The table lists minimum direct gaps for 7 crystals of two elements, calculated with HSE03 in VASP 6.6.1. All crystal structures had been relaxed with r2SCAN+rVV10 before these calculations. Mean atomic masses come directly from the formulas, not from the calculations.

```
crystal  structure  mean atomic mass (u)  minimum direct gap (eV)
HS        P4_12_12                  16.5                    4.654
MoSe2          R3m                  84.6                    1.756
MoSe2        P-6m2                  84.6                    1.700
MoSe2     P6_3/mmc                  84.6                    1.682
PbO           Pbcm                 111.6                    3.053
MoTe2     P6_3/mmc                 117.0                    1.269
WTe2      P6_3/mmc                 146.3                    1.218
```

- Where the mean atomic mass is higher, the minimum direct gap is usually smaller.
- This does not hold for PbO and MoSe2 (P-6m2). Although PbO has the higher mean atomic mass (111.6 u against 84.6 u), its minimum direct gap of 3.053 eV is larger than the 1.700 eV of MoSe2 (P-6m2).
- For the 4 entries that contain molybdenum, the mean minimum direct gap comes to 1.602 eV, compared with 2.975 eV for the rest.
- With 4.654 eV, HS tops the table in minimum direct gap. At the bottom is WTe2, with 1.218 eV.